Crystals of space group R-3: Poisson's ratio and mean nearest-neighbour distance

We calculated the Poisson's ratio and mean nearest-neighbour distance of 14 crystals of space group R-3. The method was PBEsol, and the program was VASP.

| crystal | Poisson's ratio | mean nearest-neighbour distance (Å) |
|---|---|---|
| BaSnO3 | 0.3351 | 2.1846 |
| Sc2GaInO6 | 0.3011 | 2.0214 |
| YScO3 | 0.3122 | 2.1042 |
| AlInO3 | 0.3009 | 1.9391 |
| La2HfPbO6 | 0.2981 | 2.1751 |
| ZnPdF6 | 0.2191 | 1.9338 |
| AlInS3 | 0.3236 | 2.4228 |
| Li2TaAsO6 | 0.2256 | 1.8793 |
| TlSbO3 | 0.2468 | 2.1155 |
| Pd2PtTe6 | 0.2929 | 2.6923 |
| Li2MoGeO6 | 0.2277 | 1.9072 |
| MgHfO3 | 0.2824 | 2.0280 |
| SnPbO3 | 0.2525 | 2.1182 |
| PdPt3Te8 | 0.3559 | 2.7074 |

There is a tendency for Poisson's ratio and mean nearest-neighbour distance to move in the same direction. Crystals with a higher Poisson's ratio mostly show a larger mean nearest-neighbour distance. The trend does not hold for Sc2GaInO6 and SnPbO3. Sc2GaInO6 has a higher Poisson's ratio than SnPbO3 (0.3011 and 0.2525). Its mean nearest-neighbour distance of 2.0214 Å is still smaller than the 2.1182 Å of SnPbO3.